# Films that contain vanadium: work function, density of states near the Fermi level and surface energy

The table below covers 9 films that contain vanadium. For each one it gives the work function, density of states near the Fermi level and surface energy as I computed them with PBE in VASP.

| crystal | crystal structure | film | work function (eV) | DOS within 0.2 eV of the Fermi level (states/eV per atom) | surface energy (J/m²) |
|---|---|---|---|---|---|
| VBiN2F2(010) | Cmmm | 3.8 Å | 5.2 | 0.665 | 0.242 |
| VO2(001) | C2/m | 12.3 Å | 4.8 | 0.450 | 0.357 |
| HfTiVN3(010) | Imm2 | 4.4 Å | 2.8 | 0.469 | 1.222 |
| YVSi2(010) | Pmc2_1 | 16.1 Å | 3.2 | 0.727 | 1.369 |
| ScVSi4(110) | F222 | 8.4 Å | 3.8 | 0.730 | 1.774 |
| TiV4Si3(101) | I4/mcm | 6.3 Å | 4.0 | 1.033 | 2.088 |
| VPt2(001) | Immm | 16.8 Å | 5.2 | 1.051 | 2.188 |
| VMo4(010) | Fmmm | 6.7 Å | 4.7 | 1.174 | 2.903 |
| ScNb2VB4(010) | Amm2 | 5.0 Å | 3.8 | 0.852 | 3.153 |

Crystals with a higher surface energy mostly have a higher density of states near the Fermi level as well, though not in every case. One case that doesn't fit is ScNb2VB4(010) compared with VPt2(001). The surface energy of ScNb2VB4(010) is 3.153 J/m² and that of VPt2(001) is 2.188 J/m², but the density of states near the Fermi level of ScNb2VB4(010) (0.852 states/eV per atom) is lower than the 1.051 states/eV per atom of VPt2(001). ScNb2VB4(010) has the highest surface energy in the table at 3.153 J/m², and VBiN2F2(010) has the lowest surface energy at 0.242 J/m².